# Band gap, mean nearest-neighbour distance and maximum zone-centre phonon frequency without LO shift of crystals of space group R3c

Ran 9 crystals of space group R3c in the unnamed code with PBEsol. The table lists the resulting band gap, mean nearest-neighbour distance and maximum zone-centre phonon frequency without LO shift.

| crystal | band gap (eV) | mean nearest-neighbour distance (Å) | max. phonon at Γ, no LO shift (cm⁻¹) |
|---|---|---|---|
| NbAgS3 | 0.23 | 2.36 | 430.8 |
| NbCuS3 | 0.18 | 2.30 | 439.1 |
| LiTaS3 | 0.56 | 2.39 | 459.2 |
| MnSnO3 | 0.00 | 2.06 | 619.7 |
| TiAlO3 | 0.00 | 1.90 | 654.2 |
| ZnSnO3 | 1.25 | 2.00 | 668.6 |
| ZnGeO3 | 1.66 | 1.90 | 713.9 |
| SrTiO3 | 2.13 | 2.04 | 823.1 |
| LiTaO3 | 3.80 | 1.94 | 903.4 |

- 3 crystals contain sulfur. Their mean band gap is 0.32 eV. The others average 1.47 eV.
- Crystals with a larger band gap mostly have a higher maximum zone-centre phonon frequency without LO shift too. Not without exceptions.
- NbAgS3 and MnSnO3 go against this. Band gap: 0.23 eV for NbAgS3, 0.00 eV for MnSnO3. Maximum zone-centre phonon frequency without LO shift: 430.8 cm⁻¹ for NbAgS3, 619.7 cm⁻¹ for MnSnO3. So NbAgS3 has the larger band gap but the lower maximum zone-centre phonon frequency without LO shift.